Results for crystals of 5 elements: effective hole mass and band gap

This section reports effective hole mass and band gap of 10 crystals of 5 elements, computed with r2SCAN in the unnamed plane-wave code. The mean atomic mass requires no calculation beyond the formula of each crystal.

| crystal | structure | mean atomic mass (u) | hole mass (mₑ) | band gap (eV) |
|---|---|---|---|---|
| Lu3ScAl2Ga2O12 | R3 | 47.76 | 2.68 | 5.251 |
| Hf4SiGeSn2O16 | P-4m2 | 54.50 | 1.51 | 3.907 |
| CsLaZrHfO6 | Amm2 | 63.75 | 1.43 | 3.584 |
| Sc3Al3Ga5BN12 | P31m | 30.97 | 0.75 | 2.733 |
| Cu2AgC3S3N3 | Cm | 34.10 | 0.75 | 2.398 |
| MgCu2SiSe3S | Cm | 56.06 | 0.52 | 1.462 |
| Sr2Ca2BiSbO | I4mm | 86.02 | 0.27 | 1.169 |
| BaSrCa2Sb2O | I4mm | 80.66 | 0.27 | 1.003 |
| YNbSiGeS8 | I-4m2 | 44.92 | 1.10 | 0.845 |
| Al2In4SbAs3P2 | P1 | 76.81 | 0.19 | 0.768 |

In this table the band gap is largest for Lu3ScAl2Ga2O12 and smallest for Al2In4SbAs3P2, with values of 5.251 eV and 0.768 eV. Crystals with a larger effective hole mass tend to have a larger band gap as well, though not in every case. The tendency does not hold for YNbSiGeS8 compared with MgCu2SiSe3S. With a larger effective hole mass (1.10 mₑ, against 0.52 mₑ for MgCu2SiSe3S), YNbSiGeS8 has a smaller band gap, 0.845 eV against 1.462 eV. For the 3 crystals in the table that contain antimony, the band gap averages 0.980 eV. The remaining crystals average 2.883 eV.